All values in the table were calculated with PET-OMat-S using UPET 0.3.1. They cover the change in volume per atom and distance to the site's neighbours of 17 point defects in crystals that contain tin.

| crystal | crystal structure | defect | change in volume (%) | mean distance to neighbours (Å) |
|---|---|---|---|---|
| HfSn3Se8 | R-3m | N-doped, cell of 24 atoms | -3.46 | 2.2005 |
| Ge3Sn | P6_3mc | 25% Al | -2.64 | 2.5589 |
| SnF2 | P4_12_12 | Ga-doped, cell of 24 atoms | -2.19 | 2.0246 |
| Nb2FePtSn2 | I-42d | P-doped, cell of 24 atoms | -2.16 | 2.8053 |
| SnP | rock salt | Zn-doped, cell of 32 atoms | -1.71 | 2.7353 |
| Si2Ge3Sn | Imm2 | V-doped, cell of 30 atoms | -1.53 | 2.4969 |
| SiSn6O8 | F-43m | 16.7% Ge | -1.50 | 1.9009 |
| AuSn | NiAs type | Ge-doped, cell of 32 atoms | -0.92 | 2.8371 |
| ZrPtSn | half-Heusler | Ga-doped, cell of 48 atoms | -0.49 | 2.7377 |
| ZnSnSb2 | I-42d | In-doped, cell of 32 atoms | -0.35 | 2.8502 |
| MnNi2Sn | Heusler | 12.5% Sb | 0.02 | 2.5963 |
| PbSnS2 | R-3m | As-doped, cell of 28 atoms | 0.12 | 2.9295 |
| SiGe5Sn2 | P3m1 | 12.5% Sb | 0.40 | 2.6947 |
| Si4SnC5 | P3m1 | Bi-doped, cell of 40 atoms | 0.73 | 2.1872 |
| Ba2TiSnO6 | Fm-3m | In-doped, cell of 40 atoms | 0.84 | 2.1806 |
| CuSn | NiAs type | Zn-doped, cell of 32 atoms | 0.90 | 2.7608 |
| SnSiO4 | Cmmm | Bi-doped, +1.5% biaxial strain in the (001) plane, cell of 24 atoms | 5.39 | 2.2148 |

Of all entries, the distance to the site's neighbours is largest for As-doped PbSnS2, at 2.9295 Å, and smallest for SiSn6O8 with 16.7% Ge, at 1.9009 Å. Change in volume per atom and distance to the site's neighbours show no consistent trend with respect to each other here. The 3 crystals that contain oxygen have a mean distance to the site's neighbours of 2.0988 Å. For the others, the mean is 2.6011 Å.